## Elastic constant C11 and maximum zone-centre phonon frequency without LO shift of crystals that contain cobalt

The table below lists the elastic constant C11 and maximum zone-centre phonon frequency without LO shift of 9 crystals that contain cobalt, all calculated with PET-OMat-S in UPET 0.3.1.

```
crystal         structure  C11 (GPa)  max. phonon at Γ, no LO shift (cm⁻¹)
In4CoCu7            P-3m1     167.74                                190.16
ZnFe2Co4Si           R-3m     355.18                                334.46
GaFe2Co3           P4/mmm     229.04                                283.56
FeCoPt2              R-3m     328.69                                244.33
Al6Co2CuIr3         P-3m1     302.54                                340.85
TiCoAs       half-Heusler     254.79                                274.12
Co6Ir                 R-3     316.15                                234.28
FeCoSi4              R-3m     223.52                                333.33
CoCu              WC type     290.44                                262.31
```

At the top end of the elastic constant C11 range sits ZnFe2Co4Si with 355.18 GPa, and at the bottom end sits In4CoCu7 with 167.74 GPa. In this table, elastic constant C11 and maximum zone-centre phonon frequency without LO shift show no clear relation to each other.